## Density of states near the Fermi level and work function of films with (001) faces

PBEsol calculations with SIESTA were performed for 15 films with (001) faces, and the resulting density of states near the Fermi level and work function are given in the table. The crystal structures had been relaxed beforehand with PBE.

```
crystal,crystal structure,film,DOS within 0.2 eV of the Fermi level (states/eV per atom),work function (eV)
HfTi4N5(001),I4/m,6.5 Å,0.4,2.793
TiGe2(001),Fddd,11.0 Å,0.8,4.016
WSi2(001),I4/mmm,3.9 Å,1.1,4.496
TaNb2C3(001),Immm,9.5 Å,0.4,3.746
Al2Cu3(001),C2/m,8.6 Å,0.3,4.132
W(001),bcc,20.7 Å,0.7,3.644
WO2(001),P4_2/mnm,5.4 Å,0.2,3.772
Ti2N(001),rutile,4.6 Å,1.1,3.002
AlNi(001),P2_13,11.6 Å,0.3,4.249
MnO(001),–,"11 Å, Mn at the surface",0.3,3.012
Fe(001),bcc,8.5 Å,1.0,3.486
Ni3CuSn2(001),Immm,19.1 Å,0.7,4.384
ZrN(001),rock salt,6.9 Å,0.3,2.231
Ta2WSi6(001),C222,6.6 Å,0.8,4.074
ScAlSb2(001),–,"12 Å, Al at the surface",0.4,5.062
```

The work functions are not ordered in any evident manner by the densities of states near the Fermi level. For the 3 crystals that contain nitrogen, the work function averages 2.675 eV, against 4.006 eV for all other entries. With 5.062 eV, the work function of ScAlSb2(001) is the largest in the set. The smallest work function, 2.231 eV, is calculated for ZrN(001).